# Minimum direct gap, density and effective electron mass for a set of crystals of three elements

For 10 crystals of three elements, minimum direct gap, density and effective electron mass were calculated with LDA using SIESTA. The results are given below.

| crystal | structure | minimum direct gap (eV) | density (g/cm³) | electron mass (mₑ) |
|---|---|---|---|---|
| LiHS | Pmc2_1 | 3.0 | 1.53 | 0.4 |
| TiSiO4 | F-43m | 4.4 | 1.91 | 3.3 |
| Y2Mg3As4 | P-43m | 1.6 | 3.64 | 0.4 |
| Ca2BiI | P3m1 | 1.7 | 4.62 | 0.6 |
| Ga2SeS | C2/m | 1.0 | 4.65 | 0.1 |
| MgGeO3 | R-3 | 4.0 | 4.97 | 0.3 |
| Cd5Te4Se | I-4 | 0.6 | 5.93 | 0.1 |
| AlIn2N3 | Imm2 | 0.8 | 6.16 | 0.1 |
| TaAgO3 | R-3c | 1.8 | 9.63 | 0.4 |
| ZrHf3O8 | P-4m2 | 4.2 | 9.81 | 0.9 |

The density ranges from 1.53 g/cm³ for LiHS to 9.81 g/cm³ for ZrHf3O8. Within this set, density does not follow effective electron mass in any clear way.